**Crystals of space group C2 that contain germanium: densities of states near the Fermi level**

The following table contains calculated densities of states near the Fermi level for 6 crystals of space group C2 that contain germanium. The calculations used LDA as implemented in FLEUR. The crystal structures were relaxed beforehand with PBE, a different method from the one used for these values. Unlike the other columns, the mean atomic mass is obtained directly from the formula and not from the calculations.

```
crystal      mean atomic mass (u)  DOS within 0.2 eV of the Fermi level (states/eV per atom)
HfTiSi2Ge2                  71.30                                                       0.36
TiTa2Si4Ge2                 74.15                                                       0.26
Ta2WSi4Ge2                  89.26                                                       0.31
TiTaSi2Ge2                  71.71                                                       0.30
Ta2NbSi4Ge2                 79.16                                                       0.37
ZrTa2Si4Ge2                 78.97                                                       0.23
```

The density of states near the Fermi level is highest for Ta2NbSi4Ge2, at 0.37 states/eV per atom, and lowest for ZrTa2Si4Ge2, at 0.23 states/eV per atom. For these crystals, the mean atomic mass and the density of states near the Fermi level appear unrelated. The mean atomic mass of Ta2NbSi4Ge2 (79.16 u) is close to that of ZrTa2Si4Ge2 (78.97 u). Their density of states near the Fermi level, however, differs clearly, at 0.37 states/eV per atom and 0.23 states/eV per atom.